# Table of bulk moduli for crystals with the cubic perovskite structure

Calculations with r2SCAN+SOC in the unnamed code gave bulk moduli for 8 crystals with the cubic perovskite structure. The table collects the results. The column of mean atomic mass needs no calculation. The formula fixes it.

```
crystal,bulk modulus (GPa),mean atomic mass (u)
CsPbBr3,21,116.0
CsHgBr3,28,114.6
CsHgCl3,34,88.0
TlCdF3,70,74.8
CsCdF3,65,60.5
BaZrO3,163,55.3
CsCaF3,55,46.0
LaAlO3,212,42.8
```

Of the crystals in the table, LaAlO3 has the highest bulk modulus, at 212 GPa. The lowest bulk modulus belongs to CsPbBr3, at 21 GPa. In most pairs of crystals, the one with the higher bulk modulus has the lower mean atomic mass. One exception is TlCdF3. Its bulk modulus of 70 GPa exceeds the 55 GPa of CsCaF3. Its mean atomic mass, 74.8 u, is nevertheless higher than the 46.0 u of CsCaF3.